Below are the lattice parameter b, density of states near the Fermi level and lattice parameter c for 6 crystals of space group C2 that contain phosphorus, calculated with PBEsol as implemented in VASP.

```
crystal     b (Å)  DOS within 0.2 eV of the Fermi level (states/eV per atom)  c (Å)
Nb4AsP3     11.36                                                       0.12  4.737
TaNb3As2P2  11.45                                                       0.14  4.775
VCrP8       10.76                                                       0.30  5.693
MnCrP8      10.57                                                       0.30  5.779
NbCrP8      11.03                                                       0.27  5.787
TaCrP8      11.01                                                       0.25  5.805
```

There is a general tendency for the density of states near the Fermi level to be lower where the lattice parameter b is larger, with some exceptions. This does not hold for TaNb3As2P2 and Nb4AsP3: the lattice parameter b of TaNb3As2P2 is larger (11.45 Å compared with 11.36 Å), but its density of states near the Fermi level is higher, 0.14 states/eV per atom against 0.12 states/eV per atom. Splitting the table, the 3 crystals that contain niobium come to a mean density of states near the Fermi level of 0.18 states/eV per atom, and the others to 0.28 states/eV per atom.